For this part of the report, 6 crystals that contain nickel were calculated with PW91 in VASP, and their elastic constant C11, transverse speed of sound and elastic constant C12 are given in the table.

| crystal | structure | C11 (GPa) | transverse speed of sound (km/s) | C12 (GPa) |
|---|---|---|---|---|
| Ni3Ge | Cu3Au type | 270 | 3.03 | 147.1 |
| AlNi | CsCl type | 205 | 3.47 | 137.2 |
| TiNiSn | half-Heusler | 218 | 3.06 | 77.8 |
| TiNiGe | half-Heusler | 237 | 3.53 | 99.8 |
| Ni3Si | Cu3Au type | 309 | 3.59 | 160.9 |
| FeNi3 | Cu3Au type | 275 | 3.30 | 155.8 |

When the crystals were compared, those with a higher elastic constant C11 mostly also had a higher elastic constant C12. An exception to this was TiNiSn: its elastic constant C11 (218 GPa) was higher than that of AlNi (205 GPa), but its elastic constant C12 (77.8 GPa) was lower than that of AlNi (137.2 GPa).

Splitting the table into the 3 crystals that belong to the Cu3Au type and the rest gave a mean elastic constant C12 of 154.6 GPa for the first group and 104.9 GPa for the second. The highest elastic constant C12 in the table was found for Ni3Si, at 160.9 GPa, while the lowest elastic constant C12 was that of TiNiSn, at 77.8 GPa.